This table gives the static permittivity, maximum zone-centre phonon frequency without LO shift and minimum direct gap of 15 crystals that contain titanium. All values were calculated with r2SCAN using the unnamed code.

| crystal | static relative permittivity | max. phonon at Γ, no LO shift (cm⁻¹) | minimum direct gap (eV) |
|---|---|---|---|
| Y2Ti2O7 (Fd-3m) | 212 | 784.94 | 3.301 |
| ZrTi2Pb3O9 (Pmm2) | 84 | 734.57 | 2.663 |
| CaTiO3 (R3c) | 53 | 830.95 | 3.314 |
| CaTiO3 (P4mm) | 44 | 663.32 | 3.311 |
| Zr2HfTiO8 (I-42m) | 36 | 751.42 | 4.063 |
| ZrTiCo2P2 (P-4m2) | 27 | 391.20 | 1.625 |
| TiSi3O8 (C2/m) | 23 | 911.60 | 2.209 |
| MgZrTiO5 (Cmc2_1) | 21 | 755.17 | 3.815 |
| MgTiO3 (R-3) | 18 | 717.00 | 4.074 |
| SrTiO3 (R-3) | 17 | 701.43 | 4.144 |
| ZrTi3O8 (Pm) | 13 | 1000.31 | 3.623 |
| MgTiO3 (P4mm) | 13 | 828.97 | 3.703 |
| Sc2TiSnO7 (Cm) | 12 | 942.14 | 4.793 |
| TiZnF6 (R-3) | 9 | 655.78 | 4.647 |
| TiO2 (P6_222) | 8 | 990.35 | 3.988 |

I obtain the highest static permittivity for Y2Ti2O7, with 212, and the lowest for TiO2, with 8. Looking at the minimum direct gaps and static permittivities together, a larger minimum direct gap is mostly accompanied by a lower static permittivity.

The tendency does not hold for CaTiO3 (R3c) and TiSi3O8. The minimum direct gap of CaTiO3 (R3c) is larger (3.314 eV, against 2.209 eV for TiSi3O8). Its static permittivity is higher (53, against 23). Although their minimum direct gaps are almost equal, at 3.301 eV for Y2Ti2O7 and 3.314 eV for CaTiO3 (R3c), the static permittivity differs clearly: 212 against 53.

These calculations do not show whether all of these crystals can be made. Some of them exist only on paper.